## Surface energy and mean nearest-neighbour distance of films with (110) faces

The table below lists surface energy and mean nearest-neighbour distance for 9 films with (110) faces. All values are calculated, using PBE in VASP 6.6.1.

```
crystal      crystal structure    film  surface energy (J/m²)  mean nearest-neighbour distance (Å)
TaP(110)                I4_1md   8.3 Å                   2.28                                2.482
NiSi(110)                 Pnma   8.4 Å                   1.83                                2.235
ZnPt(110)               P4/mmm   6.1 Å                   1.49                                2.656
CuPd(110)            CsCl type  12.8 Å                   1.39                                2.598
MnGa(110)               P4/mmm  11.5 Å                   1.38                                2.628
ZnBeO2(110)              I-42d   7.6 Å                   1.03                                1.692
AlPt(110)               P4/mmm  13.7 Å                   0.82                                2.634
Mg2Pb(110)        antifluorite   9.8 Å                   0.48                                2.957
ZnCdO2(110)             P4/mmm   6.9 Å                   0.40                                2.196
```

Of all these crystals, Mg2Pb(110) has the largest mean nearest-neighbour distance and ZnBeO2(110) the smallest. The values are 2.957 Å and 1.692 Å. In this set, surface energy and mean nearest-neighbour distance look unrelated. The mean nearest-neighbour distance is almost equal for NiSi(110) (2.235 Å) and ZnCdO2(110) (2.196 Å). The surface energy is not. It is 1.83 J/m² for NiSi(110) and 0.40 J/m² for ZnCdO2(110).